## Notes on formation energies of crystals that contain phosphorus

The table below lists the formation energies of 12 crystals that contain phosphorus, which I calculated with r2SCAN in GPAW. Mean atomic mass is taken from the formula and is not an output of the runs.

```
crystal             formation energy (eV/atom)  mean atomic mass (u)
Sr2ZrHfP4 (P-1)                          -1.24                    71
CaLiP (P-62m)                            -1.19                    26
Y3Sc3FeP2 (Amm2)                         -0.73                    58
Mo2AsP (Pmm2)                            -0.50                    74
Nb4CoP (P4/mcc)                          -0.47                    77
In4SbAsP2 (C2)                           -0.33                    90
CuGePS (R3m)                             -0.30                    50
In2CdSnAs3P (Cm)                         -0.28                    90
CuAgP2Se2 (Pmc2_1)                       -0.11                    65
CdCuGe2P4 (I-4)                          -0.10                    56
CoW4P (P4/mcc)                           -0.07                   138
In6PN5 (P3m1)                            -0.05                    66
```

Set side by side, the formation energies and mean atomic masses of these crystals show no clear pattern.